Each of the 9 point defects in crystals that contain niobium below appears with its density of states near the Fermi level and distance to the site's neighbours, computed with PBEsol in GPAW 26.7.0.

| crystal | crystal structure | defect | DOS within 0.4 eV of the Fermi level (states/eV per atom) | mean distance to neighbours (Å) |
|---|---|---|---|---|
| TiNbAlC | P-3m1 | 12.5% V | 0.358 | 2.0585 |
| NbSi3C4 | P3m1 | 25% N | 0.218 | 2.1239 |
| TaNbC | P3m1 | 16.7% Sc | 0.475 | 2.2551 |
| NbC | I4/mmm | 12.5% S, +1.6% biaxial strain in the (001) plane | 0.310 | 2.4350 |
| NbMoSe4 | – | 25% Ga, sheet | 0.479 | 2.6103 |
| NbMo | CsCl type | 12.5% Hf | 0.789 | 2.7968 |
| TaNbAl6 | C2/m | Zn-doped, cell of 24 atoms | 0.204 | 2.8068 |
| TiTa2NbAl12 | Pmmm | Sc-doped, cell of 32 atoms | 0.297 | 2.8502 |
| Ta2NbSi6 | C222 | 4.17% Al | 0.308 | 2.8524 |

Between distance to the site's neighbours and density of states near the Fermi level, the table shows no evident trend.